**Computed mean nearest-neighbour distance, work function and density of states near the Fermi level in films with (11-20) faces**

The following 16 films with (11-20) faces are listed with their mean nearest-neighbour distance, work function and density of states near the Fermi level, as calculated with PBEsol in the program VASP 6.6.1.

| crystal | crystal structure | film | mean nearest-neighbour distance (Å) | work function (eV) | DOS within 0.2 eV of the Fermi level (states/eV per atom) |
|---|---|---|---|---|---|
| Pr2SeO2(11-20) | P-3m1 | 3.9 Å | 2.313 | 2.966 | 2.461 |
| MgZr(11-20) | R-3m | 6.1 Å | 2.911 | 3.449 | 1.163 |
| AlCoNi(11-20) | P3m1 | 6.5 Å | 2.367 | 4.412 | 1.107 |
| Nb2CS(11-20) | P6_3/mmc | 6.5 Å | 2.225 | 4.085 | 0.796 |
| TiMoN(11-20) | P3m1 | 4.5 Å | 1.971 | 3.356 | 0.668 |
| CrPtTe2(11-20) | P-3m1 | 6.2 Å | 2.657 | 4.578 | 0.660 |
| BaGaAg2(11-20) | R-3m | 6.9 Å | 2.835 | 3.311 | 0.621 |
| ZnAu2Pd3(11-20) | – | 8 Å, Zn at the surface | 2.624 | 4.694 | 0.570 |
| HfTiN2(11-20) | P-6m2 | 8.9 Å | 2.075 | 3.953 | 0.567 |
| PdTeSe(11-20) | P3m1 | 7.9 Å | 2.548 | 4.741 | 0.549 |
| Al2NiCuPt(11-20) | P3m1 | 4.1 Å | 2.406 | 4.638 | 0.490 |
| AlCu(11-20) | WC type | 5.5 Å | 2.463 | 4.140 | 0.485 |
| AuPd2Sn2(11-20) | P3m1 | 6.7 Å | 2.683 | 4.548 | 0.430 |
| HfB2(11-20) | P6/mmm | 10.9 Å | 2.008 | 4.493 | 0.425 |
| BaSi2(11-20) | P6/mmm | 12.3 Å | 2.714 | 3.090 | 0.380 |
| TaB2(11-20) | P6/mmm | 9.3 Å | 1.978 | 4.816 | 0.280 |

The largest mean nearest-neighbour distance in the table belongs to MgZr(11-20) (2.911 Å), the smallest to TiMoN(11-20) (1.971 Å). There is no obvious connection here between the mean nearest-neighbour distance and the work function. Although their mean nearest-neighbour distance is almost identical, at 1.971 Å for TiMoN(11-20) and 1.978 Å for TaB2(11-20), the two differ clearly in work function, with 3.356 eV and 4.816 eV.